Here are the calculated band gap on the k-point mesh and maximum atomic spin moment of 9 crystals that contain barium. Method: r2SCAN, run in VASP. The structures were relaxed beforehand with PBE+U. A gap below 0.1 eV counts as zero. The mean atomic mass is not a calculated result. It follows from the formula.

```
crystal       structure  gap on the k-point mesh (eV)  mean atomic mass (u)  max. spin moment of an atom (μB)
BaVP2O8            C2/c                          0.61                    32                               1.0
BaMn3Fe4O12        C2/m                          0.00                    36                               4.0
BaNb2V2O11         R-3m                          2.41                    38                               0.0
Ba2Y2Mn4O11        Cmmm                          0.00                    45                               3.7
Ba3Co2Ge4O14         C2                          0.62                    45                               3.0
BaYMn2O5         P4/nmm                          0.00                    46                               4.2
Ba5SrMn6O18       P-6m2                          2.17                    46                               2.8
Ba3TiMn2O9         Cmm2                          0.12                    48                               2.9
BaMn3Sn4O12        Im-3                          0.00                    48                               4.5
```

BaVP2O8 and Ba3Co2Ge4O14 have nearly the same band gap on the k-point mesh (0.61 eV and 0.62 eV). Their maximum atomic spin moment differs clearly: 1.0 μB against 3.0 μB. Where the band gap on the k-point mesh is larger, the maximum atomic spin moment is usually smaller.

The trend fails for Ba3Co2Ge4O14 and BaVP2O8. Ba3Co2Ge4O14 has the larger band gap on the k-point mesh of the two, 0.62 eV against 0.61 eV. Still, its maximum atomic spin moment is larger, at 3.0 μB against 1.0 μB. Of the crystals, 6 contain manganese. Their mean band gap on the k-point mesh is 0.38 eV, against 1.21 eV for the others.